## Crystals of two elements compared by formation energy, mean nearest-neighbour distance and density

The rows hold 10 crystals of two elements. Their formation energy, mean nearest-neighbour distance and density are calculated values, obtained with PET-OMat-S in UPET. The mean atomic masses need no calculation. The formulas fix them.

```
crystal   structure  formation energy (eV/atom)  mean atomic mass (u)  mean nearest-neighbour distance (Å)  density (g/cm³)
PtRh3    Cu3Au type                       −0.02                125.95                                2.731            14.52
Co3Ir          R-3m                        0.07                 92.25                                2.507            12.64
Cu2Ru        I4/mmm                        0.24                 76.05                                2.552            10.00
Ni6Pd          Immm                        0.02                 65.51                                2.464             9.47
ZnFe      CsCl type                        0.11                 60.61                                2.544             7.95
Fe7Ni          Cmmm                        0.00                 56.20                                2.451             8.18
Rb2P3          Fmmm                       −0.45                 52.77                                2.728             2.62
Nb5N6      P6_3/mcm                       −1.05                 49.87                                2.174             7.27
Cr2Si         P-3m1                       −0.16                 44.03                                2.454             6.11
AlP        P4_2/mnm                       −0.57                 28.98                                2.368             2.20
```

Cu2Ru has the highest formation energy in the table, 0.24 eV/atom. Nb5N6 has the lowest formation energy, −1.05 eV/atom. Sort the rows by mean atomic mass, and the formation energy mostly rises along with it. One exception is PtRh3. Its mean atomic mass is higher than that of ZnFe, 125.95 u against 60.61 u. Yet its formation energy is lower, −0.02 eV/atom against 0.11 eV/atom.